This entry collects defect formation energy, outward shift of the neighbours and maximum shift of a host atom of 7 point defects in crystals that contain tin, each obtained with SevenNet-0 in SevenNet.

| crystal | crystal structure | defect | defect formation energy (eV) | mean outward shift of neighbours (Å) | max. shift of a host atom (Å) |
|---|---|---|---|---|---|
| Si3Ge2SnN8 | Pm | Si-on-Ge antisite (site 1 of 2), cell of 28 atoms | -2.28 | -0.1 | 0.304 |
| SiGeSn2 | R3m | Sn vacancy (next to 1 Si and 3 Sn), cell of 27 atoms | -0.05 | -0.3 | 0.603 |
| Si2Ge13Sn | P3m1 | Ge vacancy (site 8 of 13), cell of 63 atoms | 0.56 | -0.4 | 0.428 |
| SnPb4Se5 | R-3m | Pb vacancy (site 2 of 2), cell of 29 atoms | 1.13 | 0.1 | 0.134 |
| Si3Ge3SnC | R3m | C-on-Si antisite, cell of 32 atoms | 1.95 | -0.3 | 0.366 |
| Si9Sn | R3m | Si vacancy (site 6 of 9), cell of 29 atoms | 2.27 | -0.2 | 0.310 |
| Si2GeSn3N8 | Pm | N vacancy (site 1 of 8), cell of 27 atoms | 2.86 | 0.0 | 0.308 |

The Sn vacancy in SiGeSn2 has the largest maximum shift of a host atom in the table (0.603 Å), and the Pb vacancy in SnPb4Se5 has the smallest maximum shift of a host atom (0.134 Å). Where the maximum shift of a host atom is larger, the outward shift of the neighbours is mostly smaller. The tendency does not hold for the Sn vacancy in SiGeSn2 and the Ge vacancy in Si2Ge13Sn. With a larger maximum shift of a host atom (0.603 Å against 0.428 Å), the Sn vacancy in SiGeSn2 still has a larger outward shift of the neighbours (-0.3 Å against -0.4 Å). The energies refer to neutral defects and to atoms taken from or returned to the pure elements.